For 16 crystals that contain lanthanum, the mean nearest-neighbour distance and minimum direct gap were calculated at the PBE level using VASP. The results are collected in the following table.

```json
[
  {"crystal": "Sr2LaTaN4 (C2/m)", "mean nearest-neighbour distance (Å)": 2.30, "minimum direct gap (eV)": 0.66},
  {"crystal": "La2TiPbO6 (I4/m)", "mean nearest-neighbour distance (Å)": 2.10, "minimum direct gap (eV)": 1.68},
  {"crystal": "KLaTi2O6 (Fm-3m)", "mean nearest-neighbour distance (Å)": 2.13, "minimum direct gap (eV)": 1.74},
  {"crystal": "NaLaTi2O6 (Imm2)", "mean nearest-neighbour distance (Å)": 2.03, "minimum direct gap (eV)": 2.17},
  {"crystal": "SrLiLaTi3O9 (P3m1)", "mean nearest-neighbour distance (Å)": 2.00, "minimum direct gap (eV)": 2.34},
  {"crystal": "Cs2LaLuS4 (C2/m)", "mean nearest-neighbour distance (Å)": 2.95, "minimum direct gap (eV)": 2.35},
  {"crystal": "LaGa2BiO6 (P4/mmm)", "mean nearest-neighbour distance (Å)": 2.11, "minimum direct gap (eV)": 2.72},
  {"crystal": "LaScNb2O8 (C2)", "mean nearest-neighbour distance (Å)": 1.96, "minimum direct gap (eV)": 3.44},
  {"crystal": "RbLaO2 (R-3m)", "mean nearest-neighbour distance (Å)": 2.61, "minimum direct gap (eV)": 3.53},
  {"crystal": "LaSc2BO6 (R32)", "mean nearest-neighbour distance (Å)": 1.80, "minimum direct gap (eV)": 3.61},
  {"crystal": "LaAlO3 (I4/mcm)", "mean nearest-neighbour distance (Å)": 2.04, "minimum direct gap (eV)": 3.68},
  {"crystal": "KLaHf2O6 (I-42m)", "mean nearest-neighbour distance (Å)": 2.20, "minimum direct gap (eV)": 4.04},
  {"crystal": "La3ScCl4O4 (I4mm)", "mean nearest-neighbour distance (Å)": 2.51, "minimum direct gap (eV)": 4.12},
  {"crystal": "LaY2ScO6 (R3)", "mean nearest-neighbour distance (Å)": 2.19, "minimum direct gap (eV)": 4.40},
  {"crystal": "Cs2LiLaCl6 (Fm-3m)", "mean nearest-neighbour distance (Å)": 2.89, "minimum direct gap (eV)": 4.58},
  {"crystal": "LaYSi2O7 (C2)", "mean nearest-neighbour distance (Å)": 1.77, "minimum direct gap (eV)": 4.78}
]
```

The mean nearest-neighbour distance and the minimum direct gap show no clear relation in this table. The minimum direct gap ranges from 0.66 eV for Sr2LaTaN4 to 4.78 eV for LaYSi2O7.